Calculated maximum zone-centre phonon frequency without LO shift, density and formation energy of crystals that contain gold

The table lists 7 crystals that contain gold with their maximum zone-centre phonon frequency without LO shift, density and formation energy, all calculated with PW91 in SIESTA 5.4.2.

\begin{tabular}{lrrrr}
\hline
crystal & structure & max. phonon at Γ, no LO shift (cm⁻¹) & density (g/cm³) & formation energy (eV/atom) \\
\hline
Cs2AuPtH6 & Fm-3m & 1801.46 & 6.67 & -0.2940 \\
Ni3AuSn4 & P2/m & 257.99 & 9.23 & -0.1182 \\
Cu3AuSn4 & C2/m & 220.59 & 8.77 & -0.0076 \\
AuPd3 & Cu3Au type & 191.17 & 13.42 & -0.0359 \\
InAu2 & P6\_3/mmc & 148.98 & 14.36 & -0.0899 \\
Au5Sb & R32 & 143.89 & 16.11 & 0.0603 \\
Au5Bi & R32 & 138.80 & 16.81 & 0.0796 \\
\hline
\end{tabular}

The highest maximum zone-centre phonon frequency without LO shift in the set belongs to Cs2AuPtH6 at 1801.46 cm⁻¹, the lowest to Au5Bi at 138.80 cm⁻¹. On the whole, the density falls as the maximum zone-centre phonon frequency without LO shift rises: where the maximum zone-centre phonon frequency without LO shift is higher, the density tends to be lower. Ni3AuSn4 and Cu3AuSn4 go the other way. Although the maximum zone-centre phonon frequency without LO shift of Ni3AuSn4 is higher (257.99 cm⁻¹ versus 220.59 cm⁻¹), its density of 9.23 g/cm³ is higher than the 8.77 g/cm³ found for Cu3AuSn4.